# Calculated density and net spin moment per atom for crystals of three elements

I ran PBE calculations in CP2K for 6 crystals of three elements and collected their density and net spin moment per atom in the table below. The mean atomic mass needs no calculation beyond the formula itself.

| crystal | density (g/cm³) | mean atomic mass (u) | net moment per atom (μB) |
|---|---|---|---|
| Co2SiGe (Pmn2_1) | 7.27 | 55 | 0.197 |
| FeBO3 (R-3c) | 4.06 | 23 | 0.997 |
| Ta2CrC3 (Immm) | 11.85 | 75 | 0.373 |
| TiFeO3 (R32) | 4.78 | 30 | 0.800 |
| LaNi4Cu (P-6m2) | 8.16 | 73 | 0.141 |
| AlFe2Mo (I4/mmm) | 7.56 | 59 | 0.000 |

The order by mean atomic mass and the order by density are identical for every crystal in the table. Taking only the 3 crystals that contain iron, I get a mean density of 5.47 g/cm³, against 9.09 g/cm³ for all other entries. I expect slightly too low densities, since PBE usually puts the volumes slightly above measured values.